## Crystals that contain mercury: elastic constant C44, Poisson's ratio and effective electron mass

Here we collect calculated elastic constant C44, Poisson's ratio and effective electron mass for 7 crystals that contain mercury. The calculations used rev-vdW-DF2 and were run in VASP 6.6.1.

```
crystal  structure  C44 (GPa)  Poisson's ratio  electron mass (mₑ)
HgSnS2         R3m       4.57            0.392                 0.2
HgF         I4/mmm      11.32            0.353                 0.4
HgCl        I4/mmm       8.42            0.353                 0.6
Hg2ICl        I4mm       4.25            0.351                 0.3
HgBr        I4/mmm       8.17            0.346                 0.3
HgI         I4/mmm       7.07            0.336                 0.2
HgS         P3_221      18.37            0.249                 0.8
```

The effective electron mass and the elastic constant C44 tend to go together in this table: a larger effective electron mass usually comes with a higher elastic constant C44. Compare Hg2ICl with HgI. Although Hg2ICl has the larger effective electron mass (0.3 mₑ versus 0.2 mₑ), its elastic constant C44 of 4.25 GPa is lower than the 7.07 GPa of HgI.